The table below lists the minimum direct gap, surface energy and mean nearest-neighbour distance of 9 films with (110) faces, calculated with PBE in VASP.

| crystal | crystal structure | film | minimum direct gap (eV) | surface energy (J/m²) | mean nearest-neighbour distance (Å) |
|---|---|---|---|---|---|
| Cs2GaAgF6(110) | Fm-3m | 6.4 Å | 2.752 | 0.27 | 2.184 |
| CsRbPtCl6(110) | F-43m | 11.0 Å | 1.907 | 0.10 | 2.614 |
| CdTe(110) | zinc blende | 9.4 Å | 1.397 | 0.20 | 2.816 |
| MgSnP2(110) | I-42d | 8.4 Å | 1.261 | 0.67 | 2.500 |
| Al2Ga2PN3(110) | Fmm2 | 4.8 Å | 1.130 | 1.65 | 1.877 |
| InAs(110) | zinc blende | 6.6 Å | 0.829 | 0.48 | 2.670 |
| Pb2SeS(110) | P4/mmm | 9.2 Å | 0.763 | 0.23 | 2.948 |
| GaAs(110) | zinc blende | 18.4 Å | 0.657 | 0.57 | 2.478 |
| InN(110) | zinc blende | 10.7 Å | 0.428 | 1.26 | 2.146 |

- The data suggest an inverse link between mean nearest-neighbour distance and surface energy, in the sense that a lower surface energy is mostly found together with a larger mean nearest-neighbour distance.
- A counterexample is provided by MgSnP2(110) and Cs2GaAgF6(110). The former has the larger mean nearest-neighbour distance, 2.500 Å as opposed to 2.184 Å, but the higher surface energy, 0.67 J/m² as opposed to 0.27 J/m².
- The comparison between Pb2SeS(110) and CsRbPtCl6(110) yields an additional exception, since Pb2SeS(110) combines the larger mean nearest-neighbour distance (2.948 Å versus 2.614 Å) with a surface energy that is higher than that of CsRbPtCl6(110) (0.23 J/m² versus 0.10 J/m²).
- The surface energy ranges from 0.10 J/m² for CsRbPtCl6(110) to 1.65 J/m² for Al2Ga2PN3(110).
- With a mean nearest-neighbour distance of 2.184 Å, Cs2GaAgF6(110) is nearly matched by InN(110) (2.146 Å) in this respect, yet the surface energy differs markedly, being 0.27 J/m² for Cs2GaAgF6(110) and 1.26 J/m² for InN(110).